## Effective hole mass and minimum direct gap for crystals that contain antimony: calculated values

The table below gives the effective hole mass and minimum direct gap of 10 crystals that contain antimony, as calculated with PBE in CP2K 2026.2. The calculations were done on structures that had previously been relaxed with r2SCAN. The mean atomic mass in the table was not calculated but follows from the formula of each crystal.

| crystal | hole mass (mₑ) | minimum direct gap (eV) | mean atomic mass (u) |
|---|---|---|---|
| Al2GaSb3 (Imm2) | 0.127 | 0.9 | 81.5 |
| Y2Mg3Sb4 (P-43m) | 0.342 | 1.4 | 82.0 |
| BiSbO4 (Cmmm) | 0.697 | 1.9 | 65.8 |
| Al3Ga3Sb4As2 (Cm) | 0.131 | 0.4 | 77.2 |
| AgSbSeS (R3m) | 0.177 | 0.9 | 85.2 |
| Al4Sb3As (Amm2) | 0.195 | 0.5 | 68.5 |
| AlGaSb4N6 (Cm) | 1.777 | 1.1 | 55.6 |
| KSbS2 (C2/c) | 0.974 | 1.7 | 56.2 |
| GaAlSb2 (Cm) | 0.098 | 0.6 | 85.1 |
| TlSbO3 (R-3) | 0.848 | 2.5 | 74.8 |

Of all crystals listed, TlSbO3 has the largest minimum direct gap, at 2.5 eV, and Al3Ga3Sb4As2 the smallest, at 0.4 eV. Where the minimum direct gap is larger, the effective hole mass is mostly larger too. Against this tendency, BiSbO4 has a larger minimum direct gap than AlGaSb4N6 (1.9 eV against 1.1 eV) and still a smaller effective hole mass (0.697 mₑ against 1.777 mₑ).